For 9 crystals of space group P4/mmm, I calculated the volume per atom and density with PBE in VASP 6.6.1, and the results are in the table below. The mean atomic mass in the table is not a calculated result. It follows directly from the formula.

| crystal | volume per atom (Å³) | mean atomic mass (u) | density (g/cm³) |
|---|---|---|---|
| KTmI4 | 70.91 | 119.3 | 2.8 |
| ZrWSe3 | 27.41 | 102.4 | 6.2 |
| CuGe3Sb2I | 26.26 | 93.1 | 5.9 |
| Ti2Te2Se | 25.12 | 86.0 | 5.7 |
| Zn3In4O | 23.53 | 83.9 | 5.9 |
| NdMo | 22.89 | 120.1 | 8.7 |
| Nb2W | 20.53 | 123.2 | 10.0 |
| YW3 | 18.09 | 160.1 | 14.7 |
| Ta2Si4B | 16.68 | 69.3 | 6.9 |

Crystals with a higher density mostly have a smaller volume per atom, though not in every case. Compare ZrWSe3 with Ti2Te2Se. The density of ZrWSe3 is higher (6.2 g/cm³ against 5.7 g/cm³), and still its volume per atom of 27.41 Å³ is larger than that of Ti2Te2Se, which is 25.12 Å³. Because density is mean atomic mass over volume per atom, the heavier atoms of ZrWSe3 (102.4 u on average, against 86.0 u for Ti2Te2Se) outweigh its larger volume per atom. That is why ZrWSe3 is the denser one. Nb2W and Ta2Si4B are another exception: Nb2W has the higher density (10.0 g/cm³ against 6.9 g/cm³), yet its volume per atom is larger than that of Ta2Si4B (20.53 Å³ against 16.68 Å³). The higher density of Nb2W comes entirely from mass. Its atoms average 123.2 u, while those of Ta2Si4B average 69.3 u, and this difference outweighs the larger volume per atom of Nb2W. In terms of density, the range runs from 2.8 g/cm³ for KTmI4 up to 14.7 g/cm³ for YW3. The 3 crystals that contain tungsten have a mean density of 10.3 g/cm³, and the others one of 6.0 g/cm³.